**Summary of density of states near the Fermi level, Fermi velocity and mean nearest-neighbour distance for crystals of three elements**

All values in the table are calculated. They cover the density of states near the Fermi level, Fermi velocity and mean nearest-neighbour distance of 10 crystals of three elements and come from LDA runs in SIESTA.

```
crystal	DOS within 0.2 eV of the Fermi level (states/eV per atom)	mean Fermi velocity (×10⁵ m/s)	mean nearest-neighbour distance (Å)
Hg2TeS (P4/mmm)	0.42	6.89	2.85
NbSe2F (P4/mmm)	0.38	5.98	2.24
MoAsI (R3m)	0.25	3.60	2.61
TiTaW2 (P4/mmm)	1.16	5.06	2.73
TiNi2Sn (Heusler)	0.63	3.11	2.59
Hg2TeSe (R-3m)	0.52	6.47	2.87
TiWN2 (P-6m2)	0.24	2.40	2.13
In2CuAg (P-6m2)	0.32	10.07	2.75
InCuPd2 (P3m1)	0.46	5.68	2.64
NbPCl (R3m)	0.82	2.84	2.48
```

- In most cases a crystal with a larger mean nearest-neighbour distance also has a higher Fermi velocity.
- One exception is MoAsI, whose mean nearest-neighbour distance of 2.61 Å is larger than the 2.24 Å of NbSe2F, whilst its Fermi velocity, 3.60 ×10⁵ m/s, is lower than 5.98 ×10⁵ m/s.
- A second case of this kind involves Hg2TeSe and In2CuAg: with a mean nearest-neighbour distance of 2.87 Å against 2.75 Å, Hg2TeSe has the larger mean nearest-neighbour distance of the two, but a Fermi velocity of 6.47 ×10⁵ m/s, which is lower than the 10.07 ×10⁵ m/s found for In2CuAg.
- TiTaW2 and In2CuAg have nearly the same mean nearest-neighbour distance (2.73 Å and 2.75 Å) but clearly different Fermi velocities (5.06 ×10⁵ m/s and 10.07 ×10⁵ m/s).
- In2CuAg has the highest Fermi velocity in the table (10.07 ×10⁵ m/s), and TiWN2 the lowest Fermi velocity (2.40 ×10⁵ m/s).